### Crystals of space group I-4m2: minimum direct gap, effective hole mass and volume per atom

The minimum direct gap, effective hole mass and volume per atom shown here for 13 crystals of space group I-4m2 were not measured but calculated, with LDA as implemented in GPAW. The mean atomic mass required no calculation of the crystal and was obtained from the formula alone.

| crystal | minimum direct gap (eV) | hole mass (mₑ) | mean atomic mass (u) | volume per atom (Å³) |
|---|---|---|---|---|
| TaAlSi2O8 | 4.41 | 1.84 | 32.7 | 9.55 |
| ScTaSi2O8 | 4.05 | 2.38 | 34.2 | 10.13 |
| ZrSiO4 | 3.59 | 6.92 | 30.6 | 11.08 |
| LuNbSi2O8 | 3.06 | 3.35 | 37.7 | 10.59 |
| HfTiO4 | 2.54 | 2.36 | 48.4 | 12.33 |
| Al2GaP3 | 1.70 | 0.30 | 36.1 | 20.09 |
| Al2InAsP2 | 1.65 | 0.25 | 50.9 | 22.27 |
| Al2GaAs2P | 1.36 | 0.22 | 50.8 | 21.57 |
| Al2GaAs3 | 1.25 | 0.18 | 58.1 | 22.37 |
| Al3SbAs2 | 1.17 | 0.21 | 58.8 | 24.28 |
| BeCd2Te2S | 0.94 | 0.23 | 86.8 | 25.67 |
| Al2InSbP2 | 0.93 | 0.21 | 58.7 | 24.13 |
| AlIn2AsP2 | 0.91 | 0.16 | 65.6 | 23.76 |

On the whole, the minimum direct gap increased with the effective hole mass, so that crystals with a larger effective hole mass mostly had a larger minimum direct gap. An exception to this tendency was LuNbSi2O8: its effective hole mass was larger than that of TaAlSi2O8 (3.35 mₑ against 1.84 mₑ), yet its minimum direct gap was smaller (3.06 eV against 4.41 eV). Another exception involved BeCd2Te2S and Al2GaAs3. Although BeCd2Te2S had the larger effective hole mass, at 0.23 mₑ against 0.18 mₑ for Al2GaAs3, its minimum direct gap of 0.94 eV was smaller than the 1.25 eV found for Al2GaAs3. Among the crystals in the table, 4 contain silicon. Their mean effective hole mass was 3.62 mₑ, while that of the others was 0.46 mₑ. Among these crystals, AlIn2AsP2 had the smallest effective hole mass (0.16 mₑ) and ZrSiO4 the largest (6.92 mₑ).